Below are change in volume per atom and gap between filled and empty levels of 9 point defects in crystals that contain oxygen. None of the values is measured. They were computed in VASP with r2SCAN.

<table>
<tr><th>crystal</th><th>crystal structure</th><th>defect</th><th>change in volume (%)</th><th>gap between filled and empty levels (eV)</th></tr>
<tr><td>WO3</td><td>P-42_1m</td><td>Bi-doped, cell of 32 atoms</td><td>2.46</td><td>0.00</td></tr>
<tr><td>AlAgO2</td><td>Pna2_1</td><td>Ge-doped, cell of 32 atoms</td><td>1.84</td><td>0.00</td></tr>
<tr><td>RbNa2BO3</td><td>Pmmn</td><td>8.33% H</td><td>6.78</td><td>0.00</td></tr>
<tr><td>LiTaO3</td><td>R3c</td><td>Ca-doped, cell of 40 atoms</td><td>3.64</td><td>0.00</td></tr>
<tr><td>Al2O3</td><td>C2/m</td><td>Pb-doped, cell of 30 atoms</td><td>6.32</td><td>0.29</td></tr>
<tr><td>PbTiO3</td><td>P4mm</td><td>25% In</td><td>0.89</td><td>0.46</td></tr>
<tr><td>Mg5ZnO6</td><td>C2/m</td><td>10% Cu</td><td>0.33</td><td>0.55</td></tr>
<tr><td>ScTaO4</td><td>Pc</td><td>12.5% N</td><td>1.17</td><td>0.90</td></tr>
<tr><td>HfO2</td><td>P2_1/c</td><td>6.25% N</td><td>0.87</td><td>1.16</td></tr>
</table>

Sorting by gap between filled and empty levels roughly reverses the order by change in volume per atom. The crystals with a larger gap between filled and empty levels mostly show a smaller change in volume per atom. Pb-doped Al2O3 goes against this trend. Its gap between filled and empty levels is larger than that of Ge-doped AlAgO2, 0.29 eV against 0.00 eV. Yet its change in volume per atom is larger, 6.32 % against 1.84 %.